**Maximum atomic spin moment and Fermi velocity calculated for crystals of two elements**

The following table gives the maximum atomic spin moment and Fermi velocity of 10 crystals of two elements, as calculated in PySCF with LDA. The calculations were performed on crystal structures previously relaxed with PBEsol. Unlike the other columns, the mean atomic mass comes from the formula alone, not from the calculations.

| crystal | structure | mean atomic mass (u) | max. spin moment of an atom (μB) | mean Fermi velocity (×10⁵ m/s) |
|---|---|---|---|---|
| GdCd | CsCl type | 134.8 | 7.537 | 4.343 |
| AlFe | CsCl type | 41.4 | 0.805 | 3.220 |
| GdAg | CsCl type | 132.6 | 7.458 | 4.389 |
| GdBi | rock salt | 183.1 | 7.041 | 7.239 |
| FeO | NiAs type | 35.9 | 3.585 | 1.765 |
| CrS | NiAs type | 42.0 | 2.578 | 3.251 |
| PrAs | rock salt | 107.9 | 2.238 | 0.320 |
| CeP | rock salt | 85.5 | 1.024 | 0.582 |
| FeO | P4_2/mmc | 35.9 | 2.098 | 1.581 |
| CeSb | rock salt | 130.9 | 1.097 | 0.458 |

The maximum atomic spin moment and the Fermi velocity mostly move in the same direction. A crystal with a larger maximum atomic spin moment usually also has a higher Fermi velocity. Compare PrAs and AlFe: the maximum atomic spin moment is larger for PrAs (2.238 μB as opposed to 0.805 μB), yet the Fermi velocity of PrAs is lower, at 0.320 ×10⁵ m/s against 3.220 ×10⁵ m/s. Of the crystals in the table, 3 contain gadolinium. Their mean maximum atomic spin moment is 7.345 μB, while the remaining crystals average 1.918 μB. At the upper end of the maximum atomic spin moment values is GdCd, with 7.537 μB. At the lower end is AlFe, with 0.805 μB.